### Table of ionisation energy, minimum direct gap and electron affinity for films with (110) faces

The table below lists the ionisation energy, minimum direct gap and electron affinity of 7 films with (110) faces, all calculated with HSEsol in VASP 6.6.1. Before these calculations, the structures were relaxed with a different method, PBE.

| crystal | crystal structure | film | ionisation energy (eV) | minimum direct gap (eV) | electron affinity (eV) |
|---|---|---|---|---|---|
| SiO2(110) | C222_1 | 4.4 Å | 9.721 | 7.279 | 2.441 |
| MgO(110) | rock salt | 13.5 Å | 5.819 | 3.497 | 2.323 |
| CdSe(110) | zinc blende | 4.4 Å | 6.397 | 2.738 | 3.659 |
| LiGaTe2(110) | I-42d | 9.1 Å | 6.207 | 2.683 | 3.655 |
| CdS(110) | zinc blende | 8.3 Å | 6.711 | 2.563 | 4.148 |
| ZnTe(110) | zinc blende | 13.1 Å | 5.787 | 2.348 | 3.439 |
| Ge6P2N4O3(110) | – | 9 Å, P at the surface | 6.115 | 1.231 | 4.907 |

On the whole, the electron affinity goes down as the minimum direct gap goes up: where the minimum direct gap is larger, the electron affinity tends to be smaller. The tendency does not hold everywhere. Compare CdSe(110) and ZnTe(110): the minimum direct gap is 2.738 eV for CdSe(110) and 2.348 eV for ZnTe(110), while the electron affinity is 3.659 eV for CdSe(110) and 3.439 eV for ZnTe(110), so the electron affinity of CdSe(110) is larger. The largest minimum direct gap belongs to SiO2(110) (7.279 eV). The smallest minimum direct gap belongs to Ge6P2N4O3(110) (1.231 eV).